The table below lists the mean nearest-neighbour distance and density of states near the Fermi level of 11 crystals of the Cu3Au type, all of which were calculated with PBE in GPAW 26.7.0.

| crystal | mean nearest-neighbour distance (Å) | DOS within 0.2 eV of the Fermi level (states/eV per atom) |
|---|---|---|
| GaNi3 | 2.54 | 0.886 |
| FeIr3 | 2.70 | 1.235 |
| Ir3Si | 2.71 | 0.981 |
| CoPd3 | 2.73 | 1.613 |
| Ir3Mo | 2.75 | 0.821 |
| GaPd3 | 2.77 | 0.903 |
| GaPt3 | 2.79 | 0.700 |
| ZrRu3 | 2.80 | 1.138 |
| TiAl3 | 2.81 | 0.588 |
| ZrZn3 | 2.87 | 0.675 |
| AlAg3 | 2.89 | 0.304 |

The two ends of the range of mean nearest-neighbour distance are AlAg3, with the largest mean nearest-neighbour distance of 2.89 Å, and GaNi3, with the smallest mean nearest-neighbour distance of 2.54 Å. The density of states near the Fermi level and the mean nearest-neighbour distance appear to be inversely linked, since a higher density of states near the Fermi level generally comes with a smaller mean nearest-neighbour distance in this set. An example that breaks the trend is CoPd3, whose density of states near the Fermi level of 1.613 states/eV per atom is higher than the 0.886 states/eV per atom of GaNi3, but whose mean nearest-neighbour distance of 2.73 Å is larger than the 2.54 Å of GaNi3. This is not the only exception, as the values for ZrRu3 and Ir3Mo show too: at 1.138 states/eV per atom, the density of states near the Fermi level of ZrRu3 is higher than the 0.821 states/eV per atom of Ir3Mo, but the mean nearest-neighbour distance of ZrRu3, 2.80 Å, is larger than the 2.75 Å of Ir3Mo. For the series GaNi3 2.54 Å, GaPd3 2.77 Å, GaPt3 2.79 Å, in which a single element moves down its group of the periodic table, each step brings an increase in mean nearest-neighbour distance.